## Films that contain caesium, calculated ionisation energy, minimum direct gap and electron affinity

Listed: ionisation energy, minimum direct gap and electron affinity of 14 films that contain caesium. All values were calculated with HSE06@PBE in GPAW 26.7.0. The crystal structures had been relaxed beforehand with PBE.

| crystal | crystal structure | film | ionisation energy (eV) | minimum direct gap (eV) | electron affinity (eV) |
|---|---|---|---|---|---|
| CsRbO(11-20) | – | 8 Å, Rb at the surface | 2.948 | 1.672 | 1.305 |
| Cs2PtI2Br4(110) | – | 8 Å, I at the surface | 6.367 | 1.876 | 4.560 |
| Cs2PdC2(11-20) | P-3m1 | 8.6 Å | 3.343 | 2.268 | 1.476 |
| CsRbH2(11-20) | R-3m | 11.0 Å | 3.728 | 2.958 | 0.776 |
| Cs3HBr2(11-20) | P-6m2 | 7.3 Å | 4.188 | 3.107 | 1.087 |
| CsTlICl(110) | P4mm | 14.1 Å | 5.525 | 3.708 | 1.819 |
| CsTlI2(10-10) | P-3m1 | 9.0 Å | 6.053 | 3.784 | 2.329 |
| CsNa2BO3(100) | Pmmn | 11.7 Å | 5.362 | 3.916 | 1.542 |
| CsCdBr3(10-10) | P6_3/mmc | 20.5 Å | 6.641 | 4.060 | 2.581 |
| CsI(110) | rock salt | 8.3 Å | 5.650 | 4.102 | 1.548 |
| CsAgCl2(001) | Cmcm | 11.6 Å | 6.664 | 4.200 | 2.463 |
| Cs2TeC2SN2(100) | – | 8 Å, Te at the surface | 5.694 | 4.345 | 1.351 |
| CsKBr2(11-20) | R-3m | 9.9 Å | 6.335 | 4.880 | 1.454 |
| CsBiF6(11-20) | R-3 | 12.4 Å | 11.394 | 5.015 | 6.387 |

Of all entries, the electron affinity is largest for CsBiF6(11-20), at 6.387 eV, and smallest for CsRbH2(11-20), at 0.776 eV. As a rule, the electron affinity rises with the ionisation energy in this table. CsKBr2(11-20) and CsTlICl(110) run against this. CsKBr2(11-20) has the higher ionisation energy (6.335 eV against 5.525 eV), but its electron affinity, 1.454 eV, is smaller than the 1.819 eV of CsTlICl(110). A further exception is found for Cs2TeC2SN2(100) and CsNa2BO3(100): Cs2TeC2SN2(100) has the higher ionisation energy (5.694 eV against 5.362 eV), yet its electron affinity is smaller than that of CsNa2BO3(100) (1.351 eV against 1.542 eV).